The table that follows gathers 9 crystals of space group P4/mmm together with their density and mean nearest-neighbour distance. The values are not measured but calculated, with r2SCAN as implemented in the unnamed plane-wave code. The column of mean atomic masses stands apart from the others: its values follow from the composition alone.

| crystal | mean atomic mass (u) | density (g/cm³) | mean nearest-neighbour distance (Å) |
|---|---|---|---|
| Li2TiMoO6 | 25.37 | 3.8 | 1.9770 |
| Sr3HfTi2O9 | 45.41 | 6.0 | 2.1254 |
| Ba2ScTaO6 | 59.66 | 7.1 | 2.1696 |
| VCu3 | 60.40 | 8.5 | 2.5065 |
| Mn2Fe4CoPt | 73.41 | 9.6 | 2.5067 |
| PtGeTeSe | 118.57 | 9.2 | 2.7615 |
| YInP2 | 66.42 | 4.9 | 2.7964 |
| CdPbS2 | 95.93 | 6.8 | 2.8637 |
| YAlIn2 | 86.38 | 6.3 | 3.1685 |

Looking down the table, I see that the crystals with a larger mean nearest-neighbour distance mostly show a higher mean atomic mass too. Consider YAlIn2 and PtGeTeSe. The mean nearest-neighbour distance is 3.1685 Å for YAlIn2 and 2.7615 Å for PtGeTeSe, so YAlIn2 has the larger mean nearest-neighbour distance. Its mean atomic mass, however, is lower: 86.38 u, as against 118.57 u. No crystal in the table exceeds YAlIn2 in mean nearest-neighbour distance (3.1685 Å), and none falls below Li2TiMoO6 (1.9770 Å). Similar mean nearest-neighbour distances do not imply similar mean atomic masses, as PtGeTeSe and YInP2 show: 2.7615 Å and 2.7964 Å in mean nearest-neighbour distance, but 118.57 u and 66.42 u in mean atomic mass.